We consider 9 crystals of the CsCl type. Their shear modulus, lattice parameter a and Fermi velocity were computed in GPAW 26.7.0 at the r2SCAN level and are listed below.

| crystal | shear modulus (GPa) | a (Å) | mean Fermi velocity (×10⁵ m/s) |
|---|---|---|---|
| BaHg | 14.6 | 4.18 | 6.61 |
| WMo | 142.9 | 3.16 | 6.53 |
| ScCu | 43.1 | 3.24 | 5.42 |
| NaHg | 6.1 | 3.69 | 10.80 |
| GaRu | 103.5 | 3.00 | 5.12 |
| GaPd | 29.8 | 3.08 | 9.19 |
| SnTe | 8.8 | 3.87 | 7.62 |
| ZnRh | 77.4 | 3.00 | 5.88 |
| ZnIr | 89.9 | 3.01 | 4.99 |

An inverse trend is visible. Crystals with a higher shear modulus mostly show a lower Fermi velocity. Not every pair follows this. WMo has a shear modulus of 142.9 GPa, and ScCu one of 43.1 GPa. The Fermi velocity of WMo is higher, however, at 6.53 ×10⁵ m/s compared with 5.42 ×10⁵ m/s. At the top of the range lies WMo, with a shear modulus of 142.9 GPa. At the bottom lies NaHg, with 6.1 GPa.